Using LAMMPS 22 Jul 2025 with Stillinger-Weber, we calculated the change in volume per atom and distance to the site's neighbours of 13 mercury-doped crystals. The table summarizes the values.

\begin{tabular}{lrrrr}
\hline
crystal & crystal structure & defect & change in volume (\%) & mean distance to neighbours (Å) \\
\hline
ZnCdSe2 & R3m & Hg-doped, cell of 28 atoms & 1.6 & 2.625 \\
ZnS & P6\_3mc & Hg-doped, cell of 32 atoms & 2.0 & 2.490 \\
Zn5SeS4 & I-4 & Hg-doped, cell of 30 atoms & 1.6 & 2.509 \\
ZnSe & zinc blende & Hg-doped, cell of 54 atoms & 0.8 & 2.588 \\
CdZnS2 & P3m1 & Hg-doped, cell of 32 atoms & 0.1 & 2.499 \\
ZnCdTe2 & P3m1 & Hg-doped, cell of 48 atoms & 0.0 & 2.768 \\
ZnTe & zinc blende & Hg-doped, cell of 32 atoms & 1.1 & 2.765 \\
Cd4Te3Se & R3m & Hg-doped, cell of 32 atoms & 0.0 & 2.738 \\
Zn4CdTe4Se & Imm2 & Hg-doped, cell of 50 atoms & 0.0 & 2.705 \\
CdTe & zinc blende & Hg-doped, cell of 32 atoms & -0.1 & 2.799 \\
CdSe & zinc blende & Hg-doped, cell of 32 atoms & 0.1 & 2.629 \\
ZnCd2Te3 & P3m1 & Hg-doped, cell of 24 atoms & -0.1 & 2.777 \\
ZnCd3Se4 & P-43m & Hg-doped, cell of 32 atoms & 1.3 & 2.627 \\
\hline
\end{tabular}

The distance to the site's neighbours of Hg-doped ZnTe (2.765 Å) is close to that of Hg-doped ZnCd2Te3 (2.777 Å), but the change in volume per atom is clearly different, at 1.1 % against -0.1 %. The distance to the site's neighbours and the change in volume per atom mostly move in opposite directions. A crystal with a larger distance to the site's neighbours usually has a smaller change in volume per atom. Comparing Hg-doped ZnCd3Se4 with Hg-doped CdZnS2 shows an exception. The distance to the site's neighbours of Hg-doped ZnCd3Se4 is larger (2.627 Å against 2.499 Å), while its change in volume per atom is larger (1.3 % against 0.1 %). Of the crystals in the table, 9 contain cadmium. Their mean change in volume per atom is 0.3 %, while the remaining crystals average 1.4 %.